## Crystals of three elements and their Poisson's ratio and Young's modulus

This page gathers Poisson's ratio and Young's modulus for 16 crystals of three elements. None of these numbers are measured. They come from SevenNet-l3i5+D3(BJ) calculations run in SevenNet 0.13.0. The mean atomic mass does not come out of the calculations but follows from the chemical formula.

```
crystal   structure  Poisson's ratio  Young's modulus (GPa)  mean atomic mass (u)
AgInTe2       I-42d           0.3864                   26.5                 119.5
GaIn5Sb6         Cm           0.3600                   33.5                 114.5
GaAgTe2       I-42d           0.4074                   24.4                 108.2
SiSbTe3         R-3           0.2789                   39.0                 106.5
Hf3TiSe8         P1           0.3201                   72.4                 101.3
NaBiSe2        R-3m           0.2880                   49.3                  97.5
InAlSb2       I-42d           0.3617                   40.0                  96.3
ZnCdSe2         R3m           0.3761                   40.0                  83.9
Sr4Se3S       Pm-3m           0.2853                   61.7                  77.4
KAuO2        P2_1/c           0.3358                   57.1                  67.0
AgGaS2        I-42d           0.4022                   39.6                  60.4
ZrHfO4         Pmmn           0.3538                  155.6                  55.6
CdGeO3         R-3c           0.3492                  174.0                  46.6
Zr2N2O       I4/mmm           0.4056                   82.5                  45.3
ScInO3          R3c           0.3258                  174.3                  41.6
Si4SnC5         R3m           0.2783                  289.2                  29.1
```

The highest Young's modulus in the table belongs to Si4SnC5 (289.2 GPa). The lowest Young's modulus belongs to GaAgTe2 (24.4 GPa). Crystals with a higher mean atomic mass tend to have a lower Young's modulus, though not in every case. The tendency does not hold for Hf3TiSe8 and AgGaS2. The mean atomic mass of Hf3TiSe8 is 101.3 u and that of AgGaS2 is 60.4 u, but the Young's modulus of Hf3TiSe8 (72.4 GPa) is higher than that of AgGaS2 (39.6 GPa). Taking only the 3 crystals that contain tellurium, the mean Young's modulus comes to 30.0 GPa. The rest of the table gives 97.6 GPa.